The table below lists the formation energy, density and volume per atom of 17 crystals of space group P-6m2 that contain carbon, calculated with PBEsol in Quantum ESPRESSO. The column for mean atomic mass requires no calculation, since it is determined by the chemical formula.

| crystal | mean atomic mass (u) | formation energy (eV/atom) | density (g/cm³) | volume per atom (Å³) |
|---|---|---|---|---|
| AlAu2BC2 | 76.0 | 0.9232 | 10.3 | 12.29 |
| AlCu2BC2 | 31.5 | 0.8181 | 5.3 | 9.90 |
| Ba2Ag2CS | 89.1 | -0.1081 | 6.4 | 23.00 |
| VWC2 | 64.7 | -0.1584 | 9.6 | 11.19 |
| Ba2Cu2CS | 74.3 | -0.1796 | 6.2 | 19.89 |
| Ba2Au2CS | 118.8 | -0.2086 | 8.6 | 22.99 |
| ZrTiWC | 83.7 | -0.2260 | 9.6 | 14.54 |
| Ta2Mo3C5 | 71.0 | -0.2442 | 11.1 | 10.58 |
| Ba2Li2CS | 55.4 | -0.4069 | 4.3 | 21.19 |
| HfAlWC | 100.3 | -0.4096 | 11.5 | 14.45 |
| Sr2Y2P2C | 61.0 | -0.5375 | 3.9 | 26.21 |
| Ti4HgPbC2 | 77.9 | -0.6827 | 8.8 | 14.76 |
| TiTaAlC | 67.0 | -0.7162 | 8.1 | 13.79 |
| Ti4AlAsC2 | 39.7 | -0.8672 | 5.0 | 13.29 |
| Ti6AlSiC4 | 32.5 | -0.8879 | 4.5 | 12.07 |
| TiNb2CN2 | 45.6 | -1.0730 | 7.2 | 10.49 |
| Hf2CN | 95.7 | -1.3575 | 13.4 | 11.85 |

- Among the entries, Hf2CN has the highest density, at 13.4 g/cm³, and Sr2Y2P2C has the lowest density, at 3.9 g/cm³.
- The data suggest that mean atomic mass and density are linked, in the sense that a higher density is mostly found together with a higher mean atomic mass.
- A counterexample is provided by Ba2Ag2CS and VWC2. The former has the higher mean atomic mass, 89.1 u as opposed to 64.7 u, but the lower density, 6.4 g/cm³ as opposed to 9.6 g/cm³.
- The lower density of Ba2Ag2CS, despite its heavier atoms, is explained by the space they occupy. The volume per atom is 23.00 Å³, compared with 11.19 Å³ for VWC2, and this more than offsets the difference in mass.
- Along the series Ba2Cu2CS 6.2 g/cm³, Ba2Ag2CS 6.4 g/cm³, Ba2Au2CS 8.6 g/cm³, in which a single element is replaced by the next one down its group, the density rises at each step.